# Calculated shear modulus, bulk modulus and volume per atom of crystals that contain lanthanum

These are my SevenNet-0+D3(BJ) results from SevenNet 0.13.0 for 17 crystals that contain lanthanum, listing the shear modulus, bulk modulus and volume per atom of each.

```
crystal     structure  shear modulus (GPa)  bulk modulus (GPa)  volume per atom (Å³)
Li6LaYBi4        P2/m                   16                42.9                 22.51
Li6LaYSb4        P2/m                   21                50.0                 21.13
Li6LaYP4         P2/m                   38                65.8                 16.11
Li6LaYAs4        P2/m                   33                66.5                 17.65
La2ZrPbO6      P2_1/c                   34                83.1                 16.41
La2YCu3O6        C2/m                   22               106.7                 17.06
LaNdO3           P3m1                   35               118.1                 15.79
LaScAl2O6      P2_1/c                   58               121.3                 12.22
La2YTaO7         Cmmm                   67               137.1                 14.72
LaY5Nb2O14       C2/m                   74               137.5                 13.45
La2LuTaO7        Cmmm                   68               138.7                 14.43
LaY2ScO6           R3                   52               139.1                 14.57
LaLuY2O6         P3m1                   38               140.9                 13.92
KLaSn2O6         Amm2                   76               142.2                 13.58
KLaTi2O6         Amm2                   69               147.2                 11.99
KLaZr2O6       P4/mmm                   79               163.7                 14.35
La2ScAlO6        C2/m                   61               164.2                 12.05
```

In general, the volume per atom goes down as the bulk modulus goes up. Where the bulk modulus is higher, the volume per atom tends to be smaller. It doesn't hold for every pair. For LaY2ScO6 I get a bulk modulus of 139.1 GPa and a volume per atom of 14.57 Å³, for LaScAl2O6 a bulk modulus of 121.3 GPa and a volume per atom of 12.22 Å³, so LaY2ScO6 has the higher bulk modulus but its volume per atom is larger. I also see this with KLaZr2O6 compared to LaY5Nb2O14. The bulk modulus of KLaZr2O6 is higher, 163.7 GPa against 137.5 GPa, while its volume per atom is larger, 14.35 Å³ against 13.45 Å³. Of all the entries, Li6LaYBi4 comes out with the largest volume per atom (22.51 Å³), while the smallest volume per atom belongs to KLaTi2O6 (11.99 Å³).